Here are 12 crystals of space group Imm2 that contain phosphorus, each with its band gap and density as calculated by LDA. The calculations were run in VASP.

```
crystal	band gap (eV)	density (g/cm³)
Al3SbP2	0.578	3.23
B3SbP2	0.519	4.54
Al3As2P	1.297	3.34
Ga3PN2	0.161	5.49
In2BAsP2	0.213	5.14
TaNbAsP	0.000	9.77
Ga3AsP2	1.274	4.69
AlGa2P3	1.427	3.62
In3As2P	0.000	5.47
TaNbP2	0.000	9.10
B3PN2	0.496	3.37
Ga3SbP2	0.646	4.93
```

As a rule of thumb, the band gap runs against the density here. A crystal whose density is higher mostly has a band gap that is smaller. Compare Ga3AsP2 and B3PN2: the density is higher for Ga3AsP2 (4.69 g/cm³, against 3.37 g/cm³), while the band gap is larger (1.274 eV, against 0.496 eV). Volumes calculated with LDA tend to be a little smaller than measured ones, so the densities come out a little high.